We calculated shear modulus, elastic constant C12 and elastic constant C13 for 16 crystals of space group P4/mmm with revPBE in SIESTA 5.4.2, and the results are collected in the table below.

```
crystal    shear modulus (GPa)  C12 (GPa)  C13 (GPa)
CsHg4As3                     8      27.03         20
NbSF2                       44      17.53         21
Al2Pt                       45      31.40        116
Al2NiCu                     60     116.14        120
Al2Rh                       62      31.42         69
Al2Ir                       71      34.27         80
Al2Ru                       72      32.31         79
Ba2TiPbO6                   78      62.12         58
ScInN2                     108      56.08        111
CrWO6                      112      53.97         55
ReWO6                      125      45.95         47
ZrHfN2                     144     187.46        108
ZrTiC2                     164     125.48        104
TiNbC2                     205     169.26        109
TiWC2                      215     218.75        114
TiTaC2                     215     178.82        115
```

Taking the 4 crystals that contain carbon as one group, their mean shear modulus is 200 GPa, while the rest of the table averages 77 GPa. In most cases a higher elastic constant C12 goes along with a higher shear modulus. The trend breaks for Al2NiCu and ReWO6. With 116.14 GPa against 45.95 GPa, the elastic constant C12 of Al2NiCu is higher, while its shear modulus of 60 GPa is lower than the 125 GPa of ReWO6.